# Computed net spin moments per atom of crystals of four elements

For 14 crystals of four elements, net spin moments per atom were calculated with MS2 in VASP 6.6.1. The table sums up what came out. The geometries were taken as relaxed with r2SCAN, a different method from the one used for these results. Mean atomic mass is listed for reference only. It comes from the formula, not from the calculations.

\begin{tabular}{lrrr}
\hline
crystal & structure & net moment per atom (μB) & mean atomic mass (u) \\
\hline
Ba2FeMoO6 & Fm-3m & 0.01 & 52 \\
IrRu2MoO8 & Pm & 0.09 & 52 \\
Sr4WMoO8 & Cmmm & 0.14 & 54 \\
ScNb2VO8 & C222 & 0.16 & 34 \\
Sr2NiWO6 & Fm-3m & 0.20 & 51 \\
Sr2HfRuO6 & C2/m & 0.20 & 55 \\
HfTa2VO8 & C222 & 0.23 & 60 \\
Nb2VCN2 & I4mm & 0.30 & 46 \\
HfTiMo2O8 & P2/m & 0.33 & 46 \\
Co5IrWMo & Amm2 & 0.51 & 96 \\
CaFeSbF & P4/nmm & 0.64 & 59 \\
V3Pd3Pt2Ge2 & P3m1 & 0.67 & 101 \\
LiVMnF6 & P4\_2nm & 0.78 & 25 \\
VMnCuF6 & P4\_2nm & 0.83 & 31 \\
\hline
\end{tabular}

Of all the crystals listed, VMnCuF6 has the largest net spin moment per atom (0.83 μB) and Ba2FeMoO6 the smallest (0.01 μB). There is no obvious pattern connecting net spin moment per atom with mean atomic mass in the table. Averaged over the 3 crystals that contain fluorine, the net spin moment per atom is 0.75 μB. The others average 0.26 μB.